Below are 11 crystals of space group Cm with their band gap, mean nearest-neighbour distance and formation energy, each calculated with r2SCAN using VASP 6.6.1.

```json
[
  {"crystal": "Zn5HgTe6", "band gap (eV)": 1.3, "mean nearest-neighbour distance (Å)": 2.657, "formation energy (eV/atom)": -0.50},
  {"crystal": "W2GeSn3", "band gap (eV)": 0.0, "mean nearest-neighbour distance (Å)": 2.787, "formation energy (eV/atom)": 0.42},
  {"crystal": "Li2HgSnSe3S", "band gap (eV)": 1.3, "mean nearest-neighbour distance (Å)": 2.483, "formation energy (eV/atom)": -0.82},
  {"crystal": "Ga8AsP7", "band gap (eV)": 1.8, "mean nearest-neighbour distance (Å)": 2.363, "formation energy (eV/atom)": -0.51},
  {"crystal": "Ga4AsN3", "band gap (eV)": 0.0, "mean nearest-neighbour distance (Å)": 2.027, "formation energy (eV/atom)": -0.31},
  {"crystal": "Ti2TaVO8", "band gap (eV)": 0.6, "mean nearest-neighbour distance (Å)": 1.875, "formation energy (eV/atom)": -3.15},
  {"crystal": "LaY2Sc3O9", "band gap (eV)": 3.8, "mean nearest-neighbour distance (Å)": 2.139, "formation energy (eV/atom)": -3.77},
  {"crystal": "Ca2As5P", "band gap (eV)": 0.0, "mean nearest-neighbour distance (Å)": 2.525, "formation energy (eV/atom)": -0.68},
  {"crystal": "Si3Sn2C3", "band gap (eV)": 0.0, "mean nearest-neighbour distance (Å)": 1.912, "formation energy (eV/atom)": 0.49},
  {"crystal": "In5Ag4Au2Sn", "band gap (eV)": 0.0, "mean nearest-neighbour distance (Å)": 2.841, "formation energy (eV/atom)": -0.02},
  {"crystal": "Si3GeC2", "band gap (eV)": 0.0, "mean nearest-neighbour distance (Å)": 1.976, "formation energy (eV/atom)": 0.16}
]
```

As a rule, a higher formation energy goes with a smaller band gap in this table. Ga8AsP7 runs against this: its formation energy is higher than that of Ti2TaVO8 (-0.51 eV/atom against -3.15 eV/atom), but its band gap is larger (1.8 eV against 0.6 eV).

The tendency also fails for Zn5HgTe6 and Ca2As5P. Although the formation energy of Zn5HgTe6 is higher (-0.50 eV/atom against -0.68 eV/atom), its band gap is larger (1.3 eV against 0.0 eV for Ca2As5P). Si3Sn2C3 has the highest formation energy in the table (0.49 eV/atom), and LaY2Sc3O9 has the lowest (-3.77 eV/atom). The 4 crystals that contain tin have a mean formation energy of 0.02 eV/atom, the others one of -1.25 eV/atom.